This table contains Debye temperature and density of 10 crystals of space group F-43m, computed at the PBEsol level with the unnamed code.

```
crystal	elastic Debye temperature (K)	density (g/cm³)
ZrTaV4	189	8.6
TiTaAlW	301	11.4
BaSrZrTiO6	582	5.8
LiAlCo4Se8	313	5.9
Mg4SiGeO8	805	4.0
TiZn4SiO8	515	5.4
CdAu5	155	16.3
NbMnInCo	428	9.5
NbMnGaCo	488	9.1
MgIn4CdO8	397	6.4
```

CdAu5 shows the highest density of the table and Mg4SiGeO8 the lowest. In general, the Debye temperature is lower where the density is higher.

Not all crystals follow this pattern. For NbMnGaCo, the density is 9.1 g/cm³ and thus higher than the 5.9 g/cm³ of LiAlCo4Se8, while the Debye temperature of NbMnGaCo (488 K) is higher than that of LiAlCo4Se8 (313 K). Another exception is found for NbMnInCo and ZrTaV4. Although NbMnInCo has the higher density (9.5 g/cm³ against 8.6 g/cm³), its Debye temperature of 428 K is higher than that of ZrTaV4 (189 K). The mean density is 5.4 g/cm³ for the 4 crystals that contain oxygen and 10.1 g/cm³ for all others.